The following table summarizes the surface energy, density of states near the Fermi level and mean nearest-neighbour distance calculated for 12 films that contain zinc, where every calculation used PBE in VASP.

| crystal | crystal structure | film | surface energy (J/m²) | DOS within 0.2 eV of the Fermi level (states/eV per atom) | mean nearest-neighbour distance (Å) |
|---|---|---|---|---|---|
| ZnIr2Si2(0001) | P-3m1 | 5.5 Å | 1.213 | 0.298 | 2.43 |
| ZnCu(110) | CsCl type | 6.3 Å | 1.066 | 0.324 | 2.55 |
| ZnCuSn(110) | Fmmm | 9.1 Å | 0.643 | 0.382 | 2.59 |
| Ca2ZnPt(010) | Amm2 | 6.3 Å | 0.735 | 0.455 | 2.76 |
| ZnIn2(101) | I4/mcm | 8.6 Å | 0.440 | 0.473 | 2.88 |
| ZnNiSn2(10-10) | P-3m1 | 11.0 Å | 0.735 | 0.478 | 2.57 |
| Mg4ZnPd(100) | C2/m | 5.1 Å | 0.713 | 0.500 | 2.79 |
| Zn2GaNi3(110) | P4/mmm | 5.9 Å | 1.368 | 0.566 | 2.45 |
| ScZn2(001) | I4_1/amd | 17.7 Å | 0.896 | 0.742 | 2.75 |
| TiZnNiCu(110) | P4mm | 6.5 Å | 1.388 | 0.771 | 2.49 |
| ZnFeNiSn(110) | P4mm | 4.3 Å | 0.686 | 0.800 | 2.48 |
| LaZn(110) | CsCl type | 13.3 Å | 0.774 | 1.019 | 3.18 |

The density of states near the Fermi level does not follow the mean nearest-neighbour distance in any evident way across this set.